**Overview of bulk modulus, elastic constant C11, volume per atom and minimum optical phonon frequency in crystals of three elements**

Each of the 13 crystals of three elements in the table was calculated with MACE-MPA-0 in MACE, and the columns give the resulting bulk modulus, elastic constant C11, volume per atom and minimum optical phonon frequency.

| crystal | bulk modulus (GPa) | C11 (GPa) | volume per atom (Å³) | min. optical phonon at Γ (cm⁻¹) |
|---|---|---|---|---|
| CoNiCu (P3m1) | 172.18 | 304 | 11.3 | 105.2 |
| Al2Ni3Cu (P4/mmm) | 162.24 | 181 | 11.8 | 129.0 |
| In2Ni3Au (P-3m1) | 135.07 | 217 | 15.1 | 79.5 |
| Ti2CuRu (P4/mmm) | 143.72 | 226 | 14.4 | 125.5 |
| ScCrO3 (R32) | 194.47 | 313 | 11.1 | 192.2 |
| Na6GeSe (P-6m2) | 14.71 | 26 | 27.1 | 48.7 |
| LaNi3B2 (P6/mmm) | 178.56 | 287 | 12.0 | 113.1 |
| MnCoNi6 (P4/mmm) | 194.46 | 285 | 11.2 | 143.3 |
| VCdN2 (R-3m) | 173.78 | 262 | 11.0 | -158.9 |
| V5CN4 (R-3m) | 288.09 | 401 | 8.6 | 35.4 |
| Ti3MoGe4 (R3) | 150.62 | 209 | 16.0 | 83.0 |
| Si5SnC6 (P3m1) | 196.23 | 389 | 11.4 | 84.4 |
| Nb6CoCu (Pm-3) | 175.51 | 320 | 16.5 | 120.8 |

As a tendency, the bulk modulus grows with the elastic constant C11 across these crystals. CoNiCu has a higher elastic constant C11 than MnCoNi6 (304 GPa against 285 GPa), yet its bulk modulus is lower: 172.18 GPa against 194.46 GPa. In2Ni3Au and Al2Ni3Cu also break the tendency: In2Ni3Au has the higher elastic constant C11, 217 GPa compared with 181 GPa, while its bulk modulus of 135.07 GPa is lower than the 162.24 GPa of Al2Ni3Cu. The highest bulk modulus in the table belongs to V5CN4 (288.09 GPa), the lowest to Na6GeSe (14.71 GPa).

In this table, imaginary phonon frequencies are listed as negative numbers. Any such entry shows that the structure is unstable in its current form.